Below are 18 crystals of three elements. The columns give their onset of strong absorption, extinction coefficient at 589 nm, median optical transition energy and refractive index at 589 nm. These values come from rev-vdW-DF2 calculations in VASP.

| crystal | structure | onset of absorption above 10 per μm (eV) | extinction coefficient at 589 nm | median optical transition energy (eV) | refractive index at 589 nm |
|---|---|---|---|---|---|
| Bi2TeSe2 | R-3m | 1.11 | 5.11 | 1.939 | 5.2 |
| SiSbTe3 | R-3 | 1.20 | 2.73 | 2.226 | 4.9 |
| Hg4Se3S | Pm | 1.94 | 0.82 | 3.456 | 4.3 |
| Hg4Se3S | Cm | 1.94 | 0.80 | 3.452 | 4.3 |
| Hg4Se3S | P-1 | 1.95 | 0.75 | 3.457 | 4.3 |
| Hg4Se3S | Cc | 1.62 | 1.39 | 3.175 | 4.1 |
| Zr2PtS6 | P-31m | 1.39 | 1.77 | 2.947 | 3.5 |
| SiPb5O8 | P-1 | 2.35 | 0.12 | 4.825 | 3.2 |
| BiFeO3 | P4mm | 1.36 | 0.97 | 3.752 | 3.1 |
| Lu2Ge2O5 | P-3m1 | 2.30 | 0.37 | 4.921 | 2.9 |
| LaFeO3 | P4mm | 0.85 | 0.16 | 1.400 | 2.9 |
| SnPb5O8 | P-1 | 2.51 | 0.00 | 4.935 | 2.9 |
| ScFeO3 | P4mm | 1.56 | 0.59 | 4.269 | 2.7 |
| PdGeO3 | C2/m | 3.57 | 0.22 | 5.148 | 2.5 |
| GeSn3O6 | R3 | 2.91 | 0.00 | 6.065 | 2.4 |
| GeSnO3 | R-3 | 2.94 | 0.00 | 6.455 | 2.4 |
| NbInF8 | Amm2 | 4.83 | 0.00 | 9.312 | 1.8 |
| NbGaF8 | Cmmm | 5.41 | 0.00 | 9.473 | 1.7 |

Crystals with a higher extinction coefficient at 589 nm mostly have a higher refractive index at 589 nm as well. This is a tendency, not a strict rule. An exception: ScFeO3 has an extinction coefficient at 589 nm of 0.59, above the 0.12 of SiPb5O8. Its refractive index at 589 nm, 2.7, is lower than the 3.2 of SiPb5O8. The 5 crystals that contain selenium have a mean extinction coefficient at 589 nm of 1.77. The remaining crystals average 0.53.